For 7 crystals of three elements, the band gaps were calculated with r2SCAN+D3(BJ) using VASP 6.6.1. The results are collected in the following table. Structural relaxation was carried out separately, with PBEsol, before the present calculations. Unlike the other columns, the mean atomic mass is not obtained from the calculations but from the composition.

```
crystal	structure	band gap (eV)	mean atomic mass (u)
Ga4Sb3N	P-4m2	0.000	82.27
In2BiP	P4mm	0.000	117.40
Hg2TeSe	Pmc2_1	0.000	151.94
K6I3N	Fm-3m	0.164	62.93
K4ZnP2	R-3m	1.390	40.53
GaInP2	P-4m2	1.422	61.62
AlInP2	Pmc2_1	1.814	50.94
```

The mean band gap is 1.156 eV among the 4 crystals that contain phosphorus and 0.055 eV among those that do not. There is a general tendency for the mean atomic mass to be lower in crystals whose band gap is larger. Comparing GaInP2 with K4ZnP2 gives a counterexample. The band gap is larger for GaInP2 (1.422 eV against 1.390 eV), while the mean atomic mass is higher (61.62 u against 40.53 u).